## Calculated density, minimum direct gap and volume per atom of crystals of space group C2/m

Listed here are 12 crystals of space group C2/m with their density, minimum direct gap and volume per atom, all calculated at the PBEsol level using GPAW 26.7.0.

```
crystal	density (g/cm³)	minimum direct gap (eV)	volume per atom (Å³)
Cs2SiSe3	4.06	2.2	36.15
Cd2Pb3Se5	7.97	0.9	25.86
Sr2MgB2Se6	4.40	1.1	23.85
Sc2S3	3.00	1.2	20.60
CdCu2SnO4	6.33	0.4	13.84
NbCuO3	4.97	1.2	13.67
KSc2CuO4	3.99	2.8	13.34
Y2Si2O7	4.02	4.9	12.98
As4N3F3	5.15	0.6	12.86
MgTiO3	3.47	3.9	11.50
ScAlO3	3.54	4.4	11.24
Sc5Al2N7	4.30	1.2	10.40
```

On the whole, the density is lower where the minimum direct gap is larger. Not every pair fits. Y2Si2O7 has a minimum direct gap of 4.9 eV and Sc2S3 one of 1.2 eV, yet the density of Y2Si2O7 (4.02 g/cm³) is higher than that of Sc2S3 (3.00 g/cm³). Calculations of this kind do not show whether all of these crystals can be made, and some exist only on paper.